# A table of net spin moments per atom for crystals of three elements

To get a feel for how such data can be read, we start from a table of 12 crystals of three elements. Their net spin moments per atom were calculated with r2SCAN in VASP. For these calculations we started from crystal structures that had been relaxed with PBE. The mean atomic mass in the table is not a result of the calculations. It follows directly from the chemical formula.

| crystal | net moment per atom (μB) | mean atomic mass (u) |
|---|---|---|
| HfVO4 (P-42_1m) | 0.2 | 48.9 |
| Fe6As2P (P-6) | 1.3 | 57.3 |
| K2ReCl6 (Fm-3m) | 0.3 | 53.0 |
| VWO5 (Pmm2) | 0.1 | 45.0 |
| MnCdTe2 (Pmn2_1) | 1.2 | 105.6 |
| MnCdSe2 (I-42d) | 0.0 | 81.3 |
| GeNi2O4 (I-42m) | 0.6 | 36.3 |
| Li6CoCl8 (Fm-3m) | 0.2 | 25.6 |
| HfVO4 (P2_1) | 0.2 | 48.9 |
| CeAu4Si2 (Cmmm) | 0.1 | 140.6 |
| MnPO4 (Cmcm) | 0.7 | 25.0 |
| Mn4S3O3 (R32) | 0.0 | 36.4 |

If we compare the mean atomic mass with the net spin moment per atom, no clear pattern appears in these data. Two crystals can be alike in one property and quite different in another. GeNi2O4 and Mn4S3O3 have nearly the same mean atomic mass, 36.3 u and 36.4 u, but their net spin moment per atom differs clearly, at 0.6 μB and 0.0 μB.